**Maximum atomic spin moment and electron affinity of sheets that contain chlorine**

Listed below are maximum atomic spin moment and electron affinity of 9 sheets that contain chlorine. All values were calculated with rVV10 using the unnamed plane-wave code.

| crystal | form | max. spin moment of an atom (μB) | electron affinity (eV) |
|---|---|---|---|
| TiGaCl6 | single layer | 0.6 | 5.37 |
| CdNiCl4 | 2 layers | 1.5 | 5.77 |
| CrClO | 2 layers | 2.4 | 5.09 |
| CoCl2 | 3 layers | 2.5 | 6.08 |
| CrCl3 | single layer | 2.6 | 4.97 |
| MnCl3 | 2 layers | 3.4 | 6.23 |
| FeCl3 | 2 layers | 3.8 | 6.89 |
| MnNiBr2Cl2 | 2 layers | 4.3 | 5.70 |
| MnZnCl4 | 2 layers | 4.4 | 4.74 |

Knowing the maximum atomic spin moment of a crystal here says little about its electron affinity. FeCl3 has the largest electron affinity in the table, 6.89 eV. The smallest belongs to MnZnCl4, with 4.74 eV.